## Volume per atom, bulk modulus, Young's modulus and longitudinal speed of sound of crystals that contain tin

For 6 crystals that contain tin, the following table gives the volume per atom, bulk modulus, Young's modulus and longitudinal speed of sound as calculated with PBE in CP2K 2026.2.

| crystal | volume per atom (Å³) | bulk modulus (GPa) | Young's modulus (GPa) | longitudinal speed of sound (km/s) |
|---|---|---|---|---|
| TiNiSn (half-Heusler) | 17.802 | 121.3 | 164.85 | 5.44 |
| Si4Ge5Sn (Cm) | 23.513 | 65.7 | 118.61 | 5.60 |
| Si2Sn (I-4m2) | 25.303 | 63.8 | 106.77 | 5.65 |
| SnS (rock salt) | 25.495 | 52.9 | 79.00 | 4.40 |
| Sn2TeSe (R-3m) | 30.621 | 43.7 | 70.93 | 3.70 |
| Ba6SnPbO2 (Fm-3m) | 34.630 | 35.1 | 60.94 | 3.48 |

Here the bulk modulus and the volume per atom put the crystals in opposite orders, from first to last. The volume per atom ranges from 17.802 Å³ for TiNiSn up to 34.630 Å³ for Ba6SnPbO2.